Listed below are the minimum direct gap and volume per atom of 11 crystals of space group Pmc2_1, as calculated with LDA in SIESTA. The column for mean atomic mass comes straight from the formula of each crystal, not from the calculations.

```
crystal	mean atomic mass (u)	minimum direct gap (eV)	volume per atom (Å³)
W2TeSe3	122.03	1.0	20.94
LiHS	13.34	3.0	14.48
ZnCdTe2	108.25	1.0	30.41
AgHS	46.98	1.4	15.61
AlInP2	50.94	1.6	22.50
InAlN2	42.45	1.6	12.48
MgZnSe2	61.91	2.0	24.03
InAlSb2	96.33	0.6	31.19
MgCdTe2	97.98	1.6	33.04
LiTeH	45.18	1.7	21.11
CdTiO3	41.65	2.2	10.65
```

On the whole, minimum direct gap and mean atomic mass move in opposite directions: where the minimum direct gap is larger, the mean atomic mass tends to be lower. One exception is MgZnSe2: its minimum direct gap is larger than that of InAlN2 (2.0 eV against 1.6 eV), yet its mean atomic mass is higher, at 61.91 u against 42.45 u. At the top end of the minimum direct gap range stands LiHS with 3.0 eV. The bottom end is InAlSb2 with 0.6 eV. Volumes from LDA are usually a little smaller than measured ones, which makes the densities slightly too high.